### Results for crystals of space group P3m1: elastic constant C33 and Young's modulus

I ran PBE calculations in VASP for 10 crystals of space group P3m1, and the table gives their elastic constant C33 and Young's modulus.

<table>
<tr><th>crystal</th><th>C33 (GPa)</th><th>Young's modulus (GPa)</th></tr>
<tr><td>BaZn2TeC</td><td>110</td><td>48</td></tr>
<tr><td>Zn2CdHg3S6</td><td>102</td><td>51</td></tr>
<tr><td>MgZn2HgS4</td><td>114</td><td>60</td></tr>
<tr><td>Ga2InBSb4</td><td>114</td><td>66</td></tr>
<tr><td>In3NiAg</td><td>142</td><td>71</td></tr>
<tr><td>GaIn2As2P</td><td>112</td><td>75</td></tr>
<tr><td>Si3GeSn2</td><td>128</td><td>94</td></tr>
<tr><td>AlGa2As2P</td><td>142</td><td>107</td></tr>
<tr><td>VAlC2</td><td>189</td><td>157</td></tr>
<tr><td>TaNbC</td><td>460</td><td>319</td></tr>
</table>

At the top of the Young's modulus range is TaNbC with 319 GPa, and at the bottom is BaZn2TeC with 48 GPa. Where the elastic constant C33 is higher, the Young's modulus is mostly higher too.

The tendency does not hold for MgZn2HgS4 and GaIn2As2P. With 114 GPa against 112 GPa, MgZn2HgS4 has the higher elastic constant C33, but its Young's modulus, 60 GPa, is lower than that of GaIn2As2P, 75 GPa. Averaged over the 3 crystals that contain carbon, the Young's modulus is 175 GPa. For the rest it is 75 GPa.